### Table of band gaps for crystals of space group P-3m1 that contain nitrogen

Below, the band gaps are listed for 6 crystals of space group P-3m1 that contain nitrogen. These values were obtained from calculations with PBEsol in GPAW. All structures used here had first been relaxed with LDA. No calculation was needed for the mean atomic mass, since it follows from the formula.

```json
[
  {"crystal": "InBi2N3", "band gap (eV)": 0.00, "mean atomic mass (u)": 95.80},
  {"crystal": "TaMoN2", "band gap (eV)": 0.00, "mean atomic mass (u)": 76.23},
  {"crystal": "Ga5InN6", "band gap (eV)": 0.57, "mean atomic mass (u)": 45.62},
  {"crystal": "Sc5InN6", "band gap (eV)": 0.22, "mean atomic mass (u)": 35.30},
  {"crystal": "Sc2InN3", "band gap (eV)": 0.39, "mean atomic mass (u)": 41.13},
  {"crystal": "Hf2CN", "band gap (eV)": 0.00, "mean atomic mass (u)": 95.75}
]
```

The band gap and the mean atomic mass broadly run in opposite directions: the crystals with a larger band gap mostly have a lower mean atomic mass. Against this tendency, Ga5InN6 has a larger band gap than Sc5InN6 (0.57 eV against 0.22 eV) and still a higher mean atomic mass (45.62 u against 35.30 u).